Volume per atom and lattice parameter c of crystals of the NiAs type

The table lists the volume per atom and lattice parameter c of 16 crystals of the NiAs type, all calculated with optB88-vdW in SIESTA 5.4.2.

```
crystal  volume per atom (Å³)  c (Å)
KS                      28.48  9.195
PbTe                    36.36  8.048
GeTe                    29.03  7.437
HgTe                    29.35  7.335
ScTe                    25.97  6.904
BaO                     20.84  6.648
ScSe                    20.98  6.640
ScS                     18.16  6.398
ZnSe                    20.00  6.238
SrO                     17.08  6.223
MoN                     10.20  5.708
NaSb                    29.38  5.688
NbN                     10.87  5.614
ZrN                     12.23  5.527
NiBi                    19.95  5.236
NiSn                    17.53  5.069
```

The table shows a tendency for the lattice parameter c to rise along with the volume per atom. NaSb and BaO go against this tendency. NaSb has the larger volume per atom (29.38 Å³ against 20.84 Å³), yet its lattice parameter c, 5.688 Å, is smaller than that of BaO, 6.648 Å. Going down the group in the series ScS 6.398 Å, ScSe 6.640 Å, ScTe 6.904 Å, the lattice parameter c increases at every step.